Using the unnamed code at the r2SCAN level, the lattice parameter c, effective hole mass and effective electron mass were worked out for 6 crystals of space group Pmm2 that contain sulfur, as the table shows.

```
crystal    c (Å)  hole mass (mₑ)  electron mass (mₑ)
Zr2ZnPbS6  6.573           0.822                0.79
MnCd3S4    5.792           0.530                0.21
MgCdSeS    5.871           0.475                0.20
MgZn5S6    5.433           0.452                0.21
BeCdSeS    5.740           0.404                0.21
ZnCdSeS    5.830           0.323                0.14
```

Broadly, the crystals with the larger effective hole masses were also those with the larger effective electron masses. A counterexample came from MgCdSeS and BeCdSeS: with 0.475 mₑ the effective hole mass of MgCdSeS was larger than the 0.404 mₑ of BeCdSeS, but its effective electron mass of 0.20 mₑ was smaller than 0.21 mₑ. The largest effective electron mass belonged to Zr2ZnPbS6 (0.79 mₑ), the smallest to ZnCdSeS (0.14 mₑ).